Calculated with PBE in VASP 6.6.1, the lattice parameter a and degree of spin polarisation near the Fermi level of 15 crystals of the CsCl type are listed here.

```
crystal  a (Å)  degree of spin polarisation (%)
GdZn      3.61                              9.9
ErZn      3.58                             72.6
TiIn      3.39                              5.7
HfV       3.32                             28.5
MnHg      3.31                             58.4
MnCd      3.30                             61.6
ZrCo      3.19                             26.6
MnPd      3.12                             40.0
NbCo      3.08                             23.4
MnRh      3.03                             80.2
VRu       3.00                             45.4
CoPd      3.00                             87.8
CuRh      2.98                             32.0
CoRu      2.92                             46.8
CrSi      2.88                             20.3
```

In these data, degree of spin polarisation near the Fermi level does not follow lattice parameter a in any clear way. Of all entries, CoPd has the highest degree of spin polarisation near the Fermi level (87.8 %) and TiIn the lowest (5.7 %). Averaged over the 4 crystals that contain manganese, the degree of spin polarisation near the Fermi level is 60.0 %, against 36.3 % for the rest.